### Crystals that contain indium compared by minimum optical phonon frequency, formation energy and elastic constant C44

Values: minimum optical phonon frequency, formation energy and elastic constant C44 of 20 crystals that contain indium, obtained from MACE-MPA-0 calculations run in MACE 0.3.16.

```
crystal,structure,min. optical phonon at Γ (cm⁻¹),formation energy (eV/atom),C44 (GPa)
ScInO3,cubic perovskite,-228.3,-2.0021,28.3
AlGaIn2Se6,P-6m2,-81.9,-0.4913,22.5
InCu4Ag,P-6m2,-70.2,0.1213,8.0
In3Te2S,I4/mmm,-67.5,-0.3225,10.5
Al2GaIn4As7,R3m,25.1,-0.2968,20.3
GaInBi2,P3m1,28.8,0.0277,10.4
In2AuSb3,P-3m1,32.1,-0.0280,16.7
In5AsP4,R3m,36.0,-0.2311,23.1
InAg5PO6,P312,40.6,-0.8915,22.7
Ga3In5Ir4,P-43m,42.5,-0.1903,6.4
InNiCu,P3m1,50.8,0.0501,29.0
In2S3,R-3c,57.5,-0.5238,17.8
Y6ZnInC2,P4/mmm,66.4,-0.4272,50.1
YScIn2N4,R-3m,67.4,-0.7517,65.0
MgZnIn4O8,F-43m,74.5,-1.8461,68.2
In2Ni3Au,P-3m1,79.5,-0.1092,31.6
InB2PN2,P3m1,86.3,-0.1010,30.3
InNi6Sn,P-6m2,88.4,-0.1258,58.6
GaInN2,P3m1,101.5,-0.1868,51.9
InCu2Ag,F-43m,102.6,0.0851,35.8
```

The elastic constant C44 ranges from 6.4 GPa for Ga3In5Ir4 to 68.2 GPa for MgZnIn4O8. Crystals with a higher elastic constant C44 mostly have a higher minimum optical phonon frequency as well. Compare ScInO3 and Ga3In5Ir4: the elastic constant C44 is 28.3 GPa against 6.4 GPa, so higher for ScInO3, but the minimum optical phonon frequency of ScInO3, -228.3 cm⁻¹, is lower than the 42.5 cm⁻¹ of Ga3In5Ir4. In the phonon table, negative values mark imaginary frequencies, and any such value means the structure is unstable in this form.